Below are calculated band gaps for 8 crystals of space group Imm2 that contain arsenic. Method: LDA, program: Quantum ESPRESSO. Before these calculations, the structures had been relaxed with r2SCAN. Mean atomic mass comes from the formula alone, not from the calculations.

```
crystal    mean atomic mass (u)  band gap (eV)
Al2GaAsP2                  43.4           1.34
Al3As2P                    43.6           1.34
Al5As4P                    46.6           1.31
Al2GaAs3                   58.1           1.22
B3As2P                     35.5           1.06
Ga5As4P                    67.9           0.47
In5As4P                    90.5           0.00
Nb2AsP                     72.9           0.00
```

There is a rough inverse trend. A larger band gap usually comes with a lower mean atomic mass. This does not hold for Al3As2P and B3As2P, though: the band gap of Al3As2P is larger (1.34 eV compared with 1.06 eV), yet its mean atomic mass is higher than that of B3As2P (43.6 u compared with 35.5 u). Mean band gap: 1.30 eV for the 4 crystals that contain aluminium, 0.38 eV for all others. Al5As4P 1.31 eV, Ga5As4P 0.47 eV, In5As4P 0.00 eV: a step down the group each time, and each time a drop in the band gap. With LDA, calculated band gaps are typically on the small side compared with measurement.